The table lists the density, minimum direct gap and volume per atom of 7 crystals that contain selenium, calculated with SCAN+rVV10 in VASP.

| crystal | density (g/cm³) | minimum direct gap (eV) | volume per atom (Å³) |
|---|---|---|---|
| InSe (P-6m2) | 5.513 | 0.654 | 29.18 |
| ZrSn3Se8 (P-3m1) | 5.651 | 0.465 | 26.43 |
| Sn2SeS3 (R-3m) | 4.730 | 0.965 | 24.14 |
| MgAu2SiSe3S (Cm) | 6.494 | 0.769 | 22.86 |
| AlAgSe2 (R-3m) | 5.350 | 1.735 | 22.72 |
| HfSe2 (Pca2_1) | 8.320 | 1.381 | 22.38 |
| MgCu2SiSe3S (Cm) | 4.497 | 1.455 | 20.70 |

Crystals with a larger minimum direct gap mostly have a smaller volume per atom. One exception is InSe compared with ZrSn3Se8. Its minimum direct gap is larger (0.654 eV against 0.465 eV), while its volume per atom is larger (29.18 Å³ against 26.43 Å³). The mean volume per atom is 22.57 Å³ over the 3 crystals that contain sulfur and 25.18 Å³ over the others. The volume per atom ranges from 20.70 Å³ for MgCu2SiSe3S up to 29.18 Å³ for InSe.